Calculated electron affinity, ionisation energy, surface energy and band gap of films with (001) faces that contain sulfur

Below are the electron affinity, ionisation energy, surface energy and band gap of 10 films with (001) faces that contain sulfur. None of these numbers comes from experiment. They were all calculated in GPAW at the PBE level.

```
crystal         crystal structure    film  electron affinity (eV)  ionisation energy (eV)  surface energy (J/m²)  band gap (eV)
PbS(001)                rock salt   9.0 Å                    3.52                    4.49                   0.23            1.0
BaAg2SnS4(001)               I222   4.2 Å                    3.81                    5.71                   0.24            1.9
BiS2(001)                    C2/m  22.0 Å                    3.88                    5.06                   0.09            1.2
WSBr(001)                   F-43m  10.1 Å                    3.89                    4.58                   0.25            0.7
BaZrS3(001)                  Pnma   7.0 Å                    4.24                    5.93                   0.43            1.7
MoSBr(001)                  F-43m   5.0 Å                    4.56                    4.80                   0.27            0.2
CoSbS(001)                  P2_13   8.8 Å                    4.59                    4.74                   0.82            0.2
TiCu4S4(001)                I-42m  10.7 Å                    4.66                    5.57                   0.26            0.9
SnS2(001)                   Fd-3m   5.3 Å                    4.79                    5.94                   0.28            1.1
TiS2(001)                   Fd-3m   4.8 Å                    5.28                    6.03                   0.33            0.8
```

The electron affinity and the surface energy tend to rise together in this table. A crystal with a larger electron affinity will most often have a higher surface energy. A few may break the pattern. Here is a case that breaks the rule. TiCu4S4(001) has an electron affinity of 4.66 eV, BaZrS3(001) one of 4.24 eV. So the electron affinity is larger for TiCu4S4(001). Its surface energy is 0.26 J/m², though, and that is lower than 0.43 J/m² for BaZrS3(001).

A further case is SnS2(001) versus CoSbS(001). SnS2(001) has the larger electron affinity, 4.79 eV compared with 4.59 eV. Even so, its surface energy is lower. It comes to 0.28 J/m², while CoSbS(001) has 0.82 J/m². For CoSbS(001) the surface energy is 0.82 J/m². No crystal in the table goes above that. For BiS2(001) it is 0.09 J/m², and none goes below. Look at one pair: CoSbS(001) and TiCu4S4(001). The electron affinity hardly differs (4.59 eV, 4.66 eV). The surface energy differs a good deal (0.82 J/m², 0.26 J/m²).